### Formation energy, density and minimum direct gap across crystals of space group Cm

We calculate the formation energy, density and minimum direct gap of 9 crystals of space group Cm with PBE+D3(BJ), running CP2K, and collect the results in this table. The formula alone fixes the mean atomic mass, so this column is not a calculated result.

| crystal | mean atomic mass (u) | formation energy (eV/atom) | density (g/cm³) | minimum direct gap (eV) |
|---|---|---|---|---|
| AlAgBr2Cl2 | 60.93 | −1.13 | 4.157 | 2.458 |
| MgZn2CdS4 | 49.46 | −0.98 | 3.774 | 1.919 |
| Al4Ga4P7N | 38.60 | −0.48 | 3.372 | 0.326 |
| AlB4P5 | 22.51 | −0.37 | 2.883 | 0.627 |
| Al4SbAs2P | 51.31 | −0.34 | 3.610 | 1.025 |
| AlGaInAs3 | 72.72 | −0.30 | 4.882 | 0.492 |
| Al3In5As4P4 | 67.41 | −0.29 | 4.493 | 0.590 |
| Ga5SbAs3P | 72.61 | −0.28 | 5.100 | 0.219 |
| Al3In2SbAs4 | 73.20 | −0.25 | 4.660 | 0.219 |

Crystals with a higher density mostly have a higher mean atomic mass as well. Compare Ga5SbAs3P with Al3In2SbAs4: Ga5SbAs3P has a higher density (5.100 g/cm³ against 4.660 g/cm³), and still its mean atomic mass is lower (72.61 u against 73.20 u). The heavier atoms of Al3In2SbAs4 would raise its density, but each occupies 26.09 Å³, while each atom of Ga5SbAs3P occupies 23.64 Å³. That difference in volume makes Al3In2SbAs4 the less dense crystal.

These calculations do not show whether all of these crystals can be made, and some exist only on paper.